For this exercise we took 6 crystals of space group P-3m1 that contain selenium and calculated their minimum direct gap and lattice parameter a with optB86b-vdW, using VASP. The results are in the table.

\begin{tabular}{lrr}
\hline
crystal & minimum direct gap (eV) & a (Å) \\
\hline
WSeS & 1.68 & 3.2343 \\
MoSeS & 1.55 & 3.2330 \\
Hf3Se2S4 & 1.32 & 3.6530 \\
WMoSe4 & 1.28 & 3.2984 \\
Mo2TeSe3 & 0.78 & 3.3561 \\
Pb3Se2S & 0.36 & 4.3058 \\
\hline
\end{tabular}

The lattice parameter a was largest for Pb3Se2S at 4.3058 Å and smallest for MoSeS at 3.2330 Å. When we sorted the crystals by minimum direct gap, the lattice parameter a mostly went the other way: where the minimum direct gap was larger, the lattice parameter a was usually smaller. Not all crystals followed this. Compared with MoSeS, WSeS had a larger minimum direct gap, 1.68 eV against 1.55 eV, and still a larger lattice parameter a, 3.2343 Å against 3.2330 Å. Averaged over the 3 crystals that contain molybdenum, the lattice parameter a was 3.2958 Å. Averaged over the others, it was 3.7310 Å.